Minimum direct gap and mean nearest-neighbour distance of crystals of two elements

The values of minimum direct gap and mean nearest-neighbour distance in this table are calculated, not measured. They come from LDA runs in CP2K 2026.2 for 9 crystals of two elements.

| crystal | structure | minimum direct gap (eV) | mean nearest-neighbour distance (Å) |
|---|---|---|---|
| ZrO2 | Pnma | 4.244 | 1.978 |
| GeO2 | I4_1/amd | 3.253 | 1.850 |
| PbO | Pbcm | 2.206 | 2.201 |
| ZnS | R3m | 2.087 | 2.298 |
| SiSe2 | Ibam | 1.496 | 2.279 |
| SbF3 | ReO3 type | 1.375 | 2.190 |
| SnO2 | rutile | 1.080 | 2.038 |
| RbTe | Pbam | 0.922 | 3.152 |
| FeSe2 | Pnnm | 0.857 | 2.319 |

The largest mean nearest-neighbour distance here is 3.152 Å, for RbTe. The smallest is 1.850 Å, for GeO2. Sorting by minimum direct gap roughly sorts by mean nearest-neighbour distance in the opposite direction. The match is not exact. ZnS and SnO2 do not fit the tendency. The minimum direct gap is 2.087 eV for ZnS and 1.080 eV for SnO2. The mean nearest-neighbour distance is 2.298 Å for ZnS and 2.038 Å for SnO2, so the mean nearest-neighbour distance of ZnS is larger.